Computed density, elastic constant C44 and elastic constant C13 for crystals that contain cadmium

We worked through 8 crystals that contain cadmium in the unnamed plane-wave code, computing the density, elastic constant C44 and elastic constant C13 of each with r2SCAN, and the results went into the table below.

\begin{tabular}{lrrrr}
\hline
crystal & structure & density (g/cm³) & C44 (GPa) & C13 (GPa) \\
\hline
Li2CdSiTe4 & I-4 & 4.4 & 17 & 24.10 \\
Mg2Cd2TeSe3 & P3m1 & 4.5 & 13 & 32.77 \\
Cd3TeSeS & P3m1 & 5.4 & 13 & 34.27 \\
ZnCd5Se3S3 & P3m1 & 5.1 & 15 & 40.48 \\
CdSnAs2 & I-42d & 5.6 & 35 & 44.44 \\
Mn3CdGe2 & P6/mmm & 6.7 & 57 & 49.10 \\
Zn5CdS3O3 & P3m1 & 5.0 & 20 & 67.44 \\
CdO & P4\_2/mnm & 6.3 & 15 & 102.48 \\
\hline
\end{tabular}

Looking down the density column, Mn3CdGe2 came out on top with 6.7 g/cm³, while Li2CdSiTe4 was at the other end with 4.4 g/cm³. As a tendency rather than a strict rule, the crystals with the higher densities also had the higher elastic constants C13.

Take Cd3TeSeS and Zn5CdS3O3. Cd3TeSeS had a higher density (5.4 g/cm³ vs. 5.0 g/cm³) but a lower elastic constant C13 (34.27 GPa vs. 67.44 GPa), which went against the trend. We grouped together the 3 crystals that contain tellurium. Their density averaged 4.8 g/cm³, while the other crystals averaged 5.7 g/cm³.